Calculated volume per atom, band gap and density for crystals of space group C2 that contain oxygen

The table below lists the volume per atom, band gap and density of 8 crystals of space group C2 that contain oxygen, calculated with PBE in VASP. The mean atomic mass in the table is not a calculated result. It follows directly from the formula. With PBE, expect volumes slightly above measured values and densities slightly below them.

| crystal | mean atomic mass (u) | volume per atom (Å³) | band gap (eV) | density (g/cm³) |
|---|---|---|---|---|
| Na2HfWO6 | 50 | 14.11 | 3.50 | 5.936 |
| LaTa2AlO8 | 55 | 13.51 | 3.45 | 6.719 |
| CdSi2GeO7 | 32 | 11.26 | 2.85 | 4.735 |
| CdSi2SnO7 | 36 | 12.39 | 2.61 | 4.865 |
| LiGaAs2O7 | 31 | 11.86 | 2.53 | 4.307 |
| BaZn3Pb2O6 | 70 | 16.64 | 2.26 | 7.018 |
| CdSi2PbO7 | 44 | 13.07 | 1.09 | 5.633 |
| Zr6NbGeO16 | 40 | 11.38 | 0.00 | 5.888 |

The mean atomic mass mostly rises along with the density. Zr6NbGeO16 does not fit this tendency. Its density is higher than that of CdSi2PbO7 (5.888 g/cm³ against 5.633 g/cm³), yet its mean atomic mass is lower (40 u against 44 u). Why is CdSi2PbO7 less dense than Zr6NbGeO16 when its atoms are heavier? Its volume per atom is larger, 13.07 Å³ against 11.38 Å³. Density equals mean atomic mass divided by volume per atom, so the extra room is enough to give CdSi2PbO7 the lower value.